### Calculated minimum direct gap and ionisation energy of single layers

We consider 9 single layers. Their minimum direct gap and ionisation energy were calculated at the HSE06+D3(BJ) level with VASP 6.6.1 and are listed in the table. The crystal structures had been relaxed with PBE+D3(BJ) before these calculations.

```
crystal   minimum direct gap (eV)  ionisation energy (eV)
BiSb3Te6                     1.26                     5.3
GaSe                         3.06                     6.3
Bi2Se2S                      1.79                     6.4
InSe                         2.55                     6.5
SnSeS                        1.82                     6.7
Bi2S3                        2.05                     6.9
CdI2                         3.68                     7.0
MgI2                         5.09                     7.0
BiSbBr6                      3.39                     7.4
```

The largest minimum direct gap in the table belongs to MgI2 (5.09 eV), and the smallest to BiSb3Te6 (1.26 eV). In general, the ionisation energy is higher where the minimum direct gap is larger, with some exceptions. GaSe runs against this trend. Its minimum direct gap is larger than that of SnSeS (3.06 eV against 1.82 eV), yet its ionisation energy is lower (6.3 eV against 6.7 eV). Averaged over the 3 crystals that contain sulfur, the minimum direct gap is 1.89 eV. For the remaining crystals, the average is 3.17 eV.